The table below gives the density, volume per atom and formation energy of 14 crystals that contain strontium, calculated with HSE06 in the unnamed plane-wave code.

| crystal | density (g/cm³) | volume per atom (Å³) | formation energy (eV/atom) |
|---|---|---|---|
| SrCuAuGe2 (I-4m2) | 8.139 | 20.13 | -0.43 |
| Sr2AgPt (R3m) | 5.591 | 35.51 | -0.47 |
| SrPd4O8 (R-3m) | 5.439 | 15.06 | -0.61 |
| SrRhAs (P6_3/mmc) | 6.357 | 23.11 | -0.92 |
| SrMoTeO6 (P312) | 5.082 | 14.78 | -1.82 |
| BaSr3O8 (Immm) | 4.981 | 14.67 | -1.89 |
| Sr2MgS3 (P-3m1) | 3.425 | 23.89 | -2.02 |
| Ba2SrS3 (Immm) | 4.079 | 31.11 | -2.31 |
| BaSrO2 (P4/mmm) | 5.536 | 19.27 | -2.61 |
| Sr4CaO5 (I4/m) | 4.747 | 16.46 | -2.79 |
| SrNb6O16 (Amm2) | 5.094 | 12.77 | -2.81 |
| KSrHf2O6 (P4/mmm) | 6.801 | 14.15 | -2.91 |
| SrCa4O5 (C2/m) | 3.762 | 14.47 | -2.93 |
| Sr3Al2O6 (I4/mmm) | 4.851 | 12.85 | -2.98 |

Among these crystals, SrCuAuGe2 has the highest formation energy (-0.43 eV/atom) and Sr3Al2O6 the lowest (-2.98 eV/atom). Crystals with a higher formation energy tend to have a larger volume per atom as well. One exception is SrPd4O8. Its formation energy of -0.61 eV/atom is higher than the -2.31 eV/atom of Ba2SrS3, but its volume per atom, 15.06 Å³, is smaller than that of Ba2SrS3, 31.11 Å³. On average, the formation energy is -2.37 eV/atom for the 9 crystals that contain oxygen, and -1.23 eV/atom for the rest.